Table of ionisation energy, minimum direct gap and electron affinity for films that contain sulfur

The table lists the ionisation energy, minimum direct gap and electron affinity of 9 films that contain sulfur, calculated with PBE+D4 in CP2K 2026.2. Structures: relaxed in advance with PBE, not with the method used for these values.

| crystal | crystal structure | film | ionisation energy (eV) | minimum direct gap (eV) | electron affinity (eV) |
|---|---|---|---|---|---|
| CsRbGa2S4(100) | C2 | 10.6 Å | 4.9 | 2.34 | 2.5 |
| BaS2(010) | C2/c | 9.6 Å | 4.4 | 1.71 | 2.7 |
| Zn5Se3S2(100) | I-4m2 | 8.0 Å | 5.7 | 2.04 | 3.7 |
| Cd5Te2S3(100) | I-4m2 | 4.4 Å | 5.2 | 1.48 | 3.8 |
| MgHg2SeS2(11-20) | P3m1 | 4.3 Å | 6.0 | 2.14 | 3.9 |
| CuInS2(110) | I-42d | 3.9 Å | 5.4 | 1.35 | 4.0 |
| Hg2SeS(11-20) | P3m1 | 4.3 Å | 5.6 | 1.50 | 4.2 |
| Al2CS(11-20) | R-3m | 6.4 Å | 4.7 | 0.65 | 4.3 |
| ZnCdHg2S4(010) | Cm | 8.2 Å | 5.9 | 1.25 | 4.6 |

Crystals with a larger minimum direct gap mostly have a smaller electron affinity. The tendency does not hold for MgHg2SeS2(11-20) and BaS2(010). Although MgHg2SeS2(11-20) has the larger minimum direct gap, 2.14 eV against 1.71 eV, its electron affinity of 3.9 eV is larger than the 2.7 eV of BaS2(010).

Mean electron affinity: 4.2 eV for the 3 crystals that contain mercury, 3.5 eV for the rest. ZnCdHg2S4(010) has the largest electron affinity in the table, 4.6 eV, and CsRbGa2S4(100) the smallest, 2.5 eV.